I calculated the density and mean nearest-neighbour distance of 11 crystals that contain chromium with r2SCAN. The program used was VASP. The results are collected in the table. The mean atomic mass column was not calculated. It comes from the formula of each crystal.

```
crystal,density (g/cm³),mean atomic mass (u),mean nearest-neighbour distance (Å)
NbCr2 (cubic Laves),8.0,65.63,2.5788
Cr3Ir (Pm-3n),11.8,87.05,2.3705
CrReO4 (P-43m),6.0,50.37,1.8151
Ta2Nb2CrN5 (P-6m2),10.7,66.97,2.1860
Zr2CrMo5N8 (P2/m),8.3,51.64,2.1492
CrSi (P2_13),5.6,40.04,2.2826
Cr8B3C (P422),7.0,38.37,2.1404
ZrCrO3 (Pnma),5.3,38.24,2.0124
VCrO3 (R3c),5.0,30.19,1.9714
Nb4Cr2C3 (P-3m1),7.3,56.85,2.1086
MnCr3Ga2 (Amm2),8.1,58.40,2.4257
```

The columns for mean atomic mass and mean nearest-neighbour distance show a trend. The mean nearest-neighbour distance mostly increases as the mean atomic mass increases. The trend does not hold for Nb4Cr2C3 and CrSi. Nb4Cr2C3 has a mean atomic mass of 56.85 u, while CrSi has 40.04 u. However, Nb4Cr2C3 has a mean nearest-neighbour distance of 2.1086 Å, which is smaller than the 2.2826 Å of CrSi. Cr3Ir and NbCr2 also do not follow the tendency. Of the two, Cr3Ir has the higher mean atomic mass, 87.05 u compared with 65.63 u. Its mean nearest-neighbour distance, however, is smaller. It is 2.3705 Å for Cr3Ir and 2.5788 Å for NbCr2.